Calculated Debye temperature, Young's modulus, volume per atom and longitudinal speed of sound for crystals of space group Cm

For each of 10 crystals of space group Cm, the following table gives the Debye temperature, Young's modulus, volume per atom and longitudinal speed of sound as calculated with PET-OMat-S in UPET.

```json
[
  {"crystal": "SiGe3Sn2", "elastic Debye temperature (K)": 288.32, "Young's modulus (GPa)": 84, "volume per atom (Å³)": 27.22, "longitudinal speed of sound (km/s)": 4.418},
  {"crystal": "YInB2N4", "elastic Debye temperature (K)": 401.67, "Young's modulus (GPa)": 97, "volume per atom (Å³)": 12.82, "longitudinal speed of sound (km/s)": 5.928},
  {"crystal": "Al6As5P", "elastic Debye temperature (K)": 402.58, "Young's modulus (GPa)": 103, "volume per atom (Å³)": 23.07, "longitudinal speed of sound (km/s)": 6.045},
  {"crystal": "Si5Sn2C3", "elastic Debye temperature (K)": 428.77, "Young's modulus (GPa)": 116, "volume per atom (Å³)": 16.34, "longitudinal speed of sound (km/s)": 5.975},
  {"crystal": "Si10GePb", "elastic Debye temperature (K)": 434.71, "Young's modulus (GPa)": 119, "volume per atom (Å³)": 22.03, "longitudinal speed of sound (km/s)": 6.293},
  {"crystal": "TiSiC2", "elastic Debye temperature (K)": 647.79, "Young's modulus (GPa)": 182, "volume per atom (Å³)": 11.90, "longitudinal speed of sound (km/s)": 8.747},
  {"crystal": "MnFe2CoB2", "elastic Debye temperature (K)": 639.34, "Young's modulus (GPa)": 303, "volume per atom (Å³)": 8.95, "longitudinal speed of sound (km/s)": 6.734},
  {"crystal": "AlGa2B3N6", "elastic Debye temperature (K)": 860.31, "Young's modulus (GPa)": 326, "volume per atom (Å³)": 8.64, "longitudinal speed of sound (km/s)": 9.424},
  {"crystal": "CrAlB3", "elastic Debye temperature (K)": 934.32, "Young's modulus (GPa)": 349, "volume per atom (Å³)": 9.12, "longitudinal speed of sound (km/s)": 9.956},
  {"crystal": "Zr2Hf2CN3", "elastic Debye temperature (K)": 544.76, "Young's modulus (GPa)": 363, "volume per atom (Å³)": 12.14, "longitudinal speed of sound (km/s)": 6.519}
]
```

Crystals with a higher Debye temperature tend to have a smaller volume per atom. One deviation concerns Si10GePb and YInB2N4, where the Debye temperature is higher for Si10GePb (434.71 K, compared with 401.67 K for YInB2N4) but the volume per atom of Si10GePb (22.03 Å³) is larger than that of YInB2N4 (12.82 Å³). A similar Debye temperature does not guarantee a similar volume per atom: YInB2N4 and Al6As5P have 401.67 K and 402.58 K, respectively, but 12.82 Å³ and 23.07 Å³. The smallest volume per atom is found for AlGa2B3N6 (8.64 Å³), the largest volume per atom for SiGe3Sn2 (27.22 Å³). The 4 crystals that contain boron have a mean volume per atom of 9.88 Å³, compared with 18.78 Å³ for the rest.